The following values of density, formation energy and volume per atom were obtained from PBE calculations in VASP for 7 crystals that contain ruthenium. Unlike the other columns, the mean atomic mass is not calculated but taken from the formula.

| crystal | density (g/cm³) | formation energy (eV/atom) | volume per atom (Å³) | mean atomic mass (u) |
|---|---|---|---|---|
| TiAl3Ru2 (Pmmm) | 6.3 | −0.52 | 14.439 | 55.16 |
| CeFeRuP2 (I-4m2) | 7.8 | −0.98 | 15.358 | 71.80 |
| Ni5CuRu (P-6m2) | 9.3 | 0.09 | 11.623 | 65.44 |
| Al4NiIr2Ru (Pmmm) | 10.2 | −0.84 | 13.298 | 81.52 |
| TaRu3N4 (P-3m1) | 10.3 | 0.33 | 10.888 | 67.52 |
| PdRu4 (P-3m1) | 12.1 | 0.02 | 14.059 | 102.14 |
| TaRu11 (R32) | 12.7 | −0.04 | 14.119 | 107.73 |

The table shows a tendency for the mean atomic mass to be higher in crystals whose density is higher. The tendency does not hold for every pair. For Ni5CuRu, the density is higher than for CeFeRuP2 (9.3 g/cm³ and 7.8 g/cm³), but the mean atomic mass is lower (65.44 u and 71.80 u). Density is the mean atomic mass divided by the volume per atom. The volume per atom is 15.358 Å³ for CeFeRuP2 and 11.623 Å³ for Ni5CuRu, so the atoms of CeFeRuP2, though heavier, are spread over enough room to give it the lower density. The highest density in the table belongs to TaRu11, at 12.7 g/cm³, and the lowest to TiAl3Ru2, at 6.3 g/cm³.